**A table of change in volume per atom and distance to the site's neighbours for point defects in crystals that contain titanium**

For 10 point defects in crystals that contain titanium we list here the change in volume per atom and distance to the site's neighbours, which were obtained from calculations with MACE-MPA-0, carried out in MACE.

```
crystal     crystal structure                      defect  change in volume (%)  mean distance to neighbours (Å)
LiTi2O4                spinel                    12.5% Cl                  7.04                            2.474
TiIrO4                P-42_1m  In-doped, cell of 24 atoms                  2.85                            2.144
Sr2HfTiO6                I4/m                     16.7% N                  2.08                            2.031
TiSi2                    Fddd  Zr-doped, cell of 36 atoms                  1.62                            2.741
HfTiO4                   P2_1                      25% Nb                  1.41                            2.085
HfTi2NbO8                Cmm2   P-doped, cell of 24 atoms                  0.86                            2.398
Ti3Ir2W3                 Pmm2                    8.33% Ta                  0.59                            2.905
Sc2Ti2O7                 C2/m                    16.7% Mg                 -0.50                            2.168
Ti2AuPd                  Pmm2                    12.5% Ga                 -0.56                            2.815
Sr3HfTi2O9              P-3m1  Ni-doped, cell of 30 atoms                 -0.99                            1.963
```

If one sets the distance to the site's neighbours against the change in volume per atom, no consistent pattern emerges for these crystals. Averaged over the 7 crystals that contain oxygen, the distance to the site's neighbours comes to 2.180 Å, compared with 2.820 Å for the remainder. The distances to the site's neighbours range from 1.963 Å for Ni-doped Sr3HfTi2O9 up to 2.905 Å for Ti3Ir2W3 with 8.33% Ta.